## Density of states near the Fermi level and Fermi velocity across crystals that contain niobium

This entry records density of states near the Fermi level and Fermi velocity for 14 crystals that contain niobium. None of the values are measured: each comes from a WC calculation in SIESTA 5.4.2. These runs used structures relaxed previously with PBEsol.

| crystal | structure | DOS within 0.2 eV of the Fermi level (states/eV per atom) | mean Fermi velocity (×10⁵ m/s) |
|---|---|---|---|
| NbVC | P3m1 | 0.586 | 2.413 |
| NbVN2 | P3m1 | 0.514 | 2.784 |
| Nb2CuRu | P4/mmm | 0.789 | 3.332 |
| TiNbRu2 | P4/mmm | 0.900 | 3.417 |
| TiNbSi2 | Cmmm | 0.529 | 4.260 |
| TaNbN2 | P-3m1 | 0.280 | 4.458 |
| NbPb2B | R3m | 0.512 | 4.796 |
| NbSn2B | R3m | 0.482 | 4.896 |
| NbSi2B | R3m | 0.405 | 5.395 |
| TaNbC2 | P-6m2 | 0.447 | 5.935 |
| NbB | Cmcm | 0.238 | 6.027 |
| NbMoN2 | P-3m1 | 0.382 | 6.122 |
| TaNbC2 | R-3m | 0.338 | 7.461 |
| NbB2 | P6/mmm | 0.330 | 8.327 |

On the whole, crystals with a higher Fermi velocity have a lower density of states near the Fermi level. The tendency is not without exceptions. TaNbC2 (P-6m2) goes against this: its Fermi velocity is higher than that of TaNbN2 (5.935 ×10⁵ m/s against 4.458 ×10⁵ m/s), yet its density of states near the Fermi level is higher (0.447 states/eV per atom against 0.280 states/eV per atom). The highest density of states near the Fermi level in the table belongs to TiNbRu2 (0.900 states/eV per atom), and the lowest to NbB (0.238 states/eV per atom).